Density and volume per atom: values for crystals that contain barium

Listed here are 12 crystals that contain barium with their density and volume per atom. The values were calculated with PET-OMat-S, using UPET. Unlike the other columns, the mean atomic mass comes from the formula rather than from the calculations.

<table>
<tr><th>crystal</th><th>structure</th><th>density (g/cm³)</th><th>mean atomic mass (u)</th><th>volume per atom (Å³)</th></tr>
<tr><td>Ba3NaN</td><td>P6_3/mmc</td><td>3.42</td><td>89.8</td><td>43.63</td></tr>
<tr><td>Ba2Si</td><td>antifluorite</td><td>3.87</td><td>100.9</td><td>43.28</td></tr>
<tr><td>BaSi2</td><td>CdI2 type</td><td>4.16</td><td>64.5</td><td>25.74</td></tr>
<tr><td>BaCaZr2O6</td><td>P4/mmm</td><td>5.16</td><td>45.6</td><td>14.66</td></tr>
<tr><td>BaTiAl2O6</td><td>P4/mmm</td><td>5.24</td><td>33.5</td><td>10.63</td></tr>
<tr><td>Ba3SbN</td><td>P6_3/mmc</td><td>5.25</td><td>109.6</td><td>34.64</td></tr>
<tr><td>BaMnAsP</td><td>I4/mmm</td><td>5.60</td><td>74.5</td><td>22.11</td></tr>
<tr><td>BaSb2</td><td>Cmmm</td><td>5.76</td><td>127.0</td><td>36.61</td></tr>
<tr><td>BaSrMgWO6</td><td>F-43m</td><td>6.54</td><td>52.9</td><td>13.44</td></tr>
<tr><td>BaAg2O2</td><td>I4_1/amd</td><td>6.62</td><td>77.0</td><td>19.32</td></tr>
<tr><td>BaAgBi</td><td>P6_3/mmc</td><td>7.32</td><td>151.4</td><td>34.36</td></tr>
<tr><td>BaSrPd4As4</td><td>Cmmm</td><td>7.50</td><td>95.0</td><td>21.05</td></tr>
</table>

Crystals with a larger volume per atom tend to have a higher mean atomic mass as well, although the relation is not strict. The tendency does not hold for Ba3NaN and BaAgBi. With a volume per atom of 43.63 Å³, Ba3NaN exceeds BaAgBi (34.36 Å³), while its mean atomic mass of 89.8 u is lower than the 151.4 u of BaAgBi. At one end of the range stands Ba3NaN, with a volume per atom of 43.63 Å³. At the other stands BaTiAl2O6, with 10.63 Å³. The 4 crystals that contain oxygen have a mean volume per atom of 14.51 Å³, against 32.68 Å³ for the others.